# Maximum zone-centre phonon frequency without LO shift, shear modulus and formation energy of crystals that contain oxygen, as calculated

Let's start with the table. It holds the maximum zone-centre phonon frequency without LO shift, shear modulus and formation energy of 6 crystals that contain oxygen, all computed with MACE-MPA-0 in MACE.

```
crystal             max. phonon at Γ, no LO shift (cm⁻¹)  shear modulus (GPa)  formation energy (eV/atom)
ScTiInSiO7 (P1)                                      919                51.99                     -2.9157
ScNb2InO8 (P2)                                       775                58.92                     -2.7603
CaZn5O6 (Cm)                                         520                28.83                     -1.7738
LiGaO2 (R-3m)                                        555                79.72                     -2.1066
CaZn3O4 (I-42m)                                      468                28.62                     -1.8974
Ba3ZrRu2O9 (P-3m1)                                   707                69.65                     -2.3880
```

Roughly speaking, the crystals with the higher formation energy are the ones with the lower maximum zone-centre phonon frequency without LO shift, though there are exceptions. One pair that breaks the pattern is CaZn5O6 and CaZn3O4. The formation energy of CaZn5O6 is -1.7738 eV/atom and that of CaZn3O4 is -1.8974 eV/atom, yet the maximum zone-centre phonon frequency without LO shift of CaZn5O6, 520 cm⁻¹, is higher than the 468 cm⁻¹ of CaZn3O4. If you scan the maximum zone-centre phonon frequency without LO shift column, the top value belongs to ScTiInSiO7 with 919 cm⁻¹ and the bottom value to CaZn3O4 with 468 cm⁻¹.